Using PBEsol in Quantum ESPRESSO, we calculated the volume per atom and formation energy of 12 crystals of space group P422, and the results are listed below. For mean atomic mass, the formula is all that is needed, so this column is not a calculated property.

\begin{tabular}{lrrr}
\hline
crystal & mean atomic mass (u) & volume per atom (Å³) & formation energy (eV/atom) \\
\hline
In8NiCuAg2 & 105 & 20.1 & -0.05 \\
TaNbSe8 & 91 & 22.0 & -0.57 \\
Cs3KAg4F12 & 55 & 16.9 & -1.87 \\
HfTi2NbO8 & 41 & 10.1 & -3.07 \\
Nb8Ni2SiSn & 84 & 16.5 & -0.20 \\
TiWTe8 & 125 & 28.0 & -0.20 \\
ZrHfTi2O8 & 41 & 10.3 & -3.35 \\
TaNbTe8 & 129 & 28.8 & -0.29 \\
LiAuRh2Pb8 & 172 & 22.7 & -0.10 \\
ZrMoTe8 & 121 & 28.8 & -0.34 \\
HfNbGe2O8 & 45 & 10.0 & -2.37 \\
CsK3Ag4F12 & 45 & 16.3 & -1.85 \\
\hline
\end{tabular}

There is a general tendency for the mean atomic mass to be higher in crystals whose volume per atom is larger. Exceptions exist. Take ZrMoTe8: its volume per atom, 28.8 Å³, is larger than that of LiAuRh2Pb8, 22.7 Å³. Yet its mean atomic mass, 121 u, is lower than that of LiAuRh2Pb8, 172 u. Of the crystals listed, 3 contain tellurium. Their mean volume per atom is 28.5 Å³, while the others have a mean of 16.1 Å³.